**Crystals that contain cobalt: net spin moments per atom**

This entry holds the net spin moments per atom of 19 crystals that contain cobalt, as calculated with PW91 in SIESTA 5.4.2. The crystal structures had been relaxed with PBEsol before these calculations. The mean atomic mass column comes from the formulas, not from the calculations.

```
crystal,net moment per atom (μB),mean atomic mass (u)
Fe2CoPt (Pmmm),1.87,91
Fe2Co3Pt (Pmm2),1.77,81
Fe2Co3Ni (Pmm2),1.77,58
Fe4Co6NiPt (Fmm2),1.77,69
Fe2Co3Ni3 (Pmmm),1.51,58
FeCoNiPt (Pmmm),1.41,92
InFeCo2 (Heusler),1.30,72
Fe3CoNi8 (Pmmm),1.27,58
Co7Pd6Pt (P4/mmm),1.13,89
MnGaCo2 (Heusler),1.03,61
NbCo2Cu (P3m1),0.76,69
Ba2CoMoO6 (P4/mmm),0.29,53
Co3W (P6_3/mmc),0.22,90
LaYCo4Au4As4 (Pm),0.13,111
SrYCoO4 (Cmcm),0.13,43
Nb2AlCo7Mo3 (R3m),0.11,70
BaCo2As2 (I4/mmm),0.10,81
Ta2Co7Mo4 (R3m),0.09,89
SrYCoO4 (Cmmm),0.04,43
```

The net spin moment per atom is largest for Fe2CoPt, with 1.87 μB, and smallest for SrYCoO4 (Cmmm), with 0.04 μB. In this table I see no clear relation between mean atomic mass and net spin moment per atom.